Films with (001) faces, ionisation energy and electron affinity

Values for ionisation energy and electron affinity of 9 films with (001) faces come from PBE calculations run in CP2K 2026.2.

```
crystal       crystal structure                     film  ionisation energy (eV)  electron affinity (eV)
HfTiO4(001)                P2/c                    7.7 Å                     6.1                     3.7
ZnWO4(001)                 P2/c                    5.0 Å                     7.8                     4.0
CrO2(001)                     –    7 Å, O at the surface                     6.5                     6.4
Hf5Te4(001)                I4/m                    3.8 Å                     3.6                     3.5
Ca2Bi(001)               I4/mmm                    8.5 Å                     3.0                     3.0
Ge(001)                 diamond         10.0 Å, H-capped                     4.8                     3.9
Sc2AlN3(001)                  –  13 Å, Sc at the surface                     3.1                     2.9
ZnSnO3(001)                C2/m                    6.0 Å                     7.5                     5.7
SiO2(001)                     –   8 Å, Si at the surface                     7.0                     4.6
```

The ionisation energy and the electron affinity tend to move together: higher ionisation energy, larger electron affinity. An exception: ZnWO4(001) has a higher ionisation energy than CrO2(001) (7.8 eV, 6.5 eV), and still its electron affinity is smaller (4.0 eV, 6.4 eV).